Computed density, minimum direct gap and mean nearest-neighbour distance in crystals of space group R3m that contain oxygen

I ran LAK calculations in VASP for 11 crystals of space group R3m that contain oxygen, and the table gives the resulting density, minimum direct gap and mean nearest-neighbour distance.

```
crystal     density (g/cm³)  minimum direct gap (eV)  mean nearest-neighbour distance (Å)
Al2O3                   3.7                     5.34                                1.871
RbBrO3                  4.0                     4.33                                1.947
KBrO3                   3.3                     4.13                                1.910
Cs2CdSeSO6              4.8                     3.98                                1.976
HfPbO3                  9.9                     3.68                                2.116
TiSnPb2O6               8.4                     3.28                                2.091
ScInO3                  5.2                     2.87                                2.105
Ga2O3                   5.9                     2.73                                1.962
MgZnO2                  4.2                     2.36                                1.981
ScBiO3                  6.7                     2.04                                2.155
In2O3                   6.6                     1.56                                2.147
```

The minimum direct gap ranged from 1.56 eV for In2O3 up to 5.34 eV for Al2O3. The minimum direct gap and the mean nearest-neighbour distance tended to move in opposite directions: where the minimum direct gap was larger, the mean nearest-neighbour distance was mostly smaller. This did not hold for HfPbO3 compared with Ga2O3. With a larger minimum direct gap of 3.68 eV against 2.73 eV, HfPbO3 still had a larger mean nearest-neighbour distance, 2.116 Å against 1.962 Å. Down one group, the minimum direct gap decreased at each step, as the series Al2O3 5.34 eV, Ga2O3 2.73 eV, In2O3 1.56 eV showed.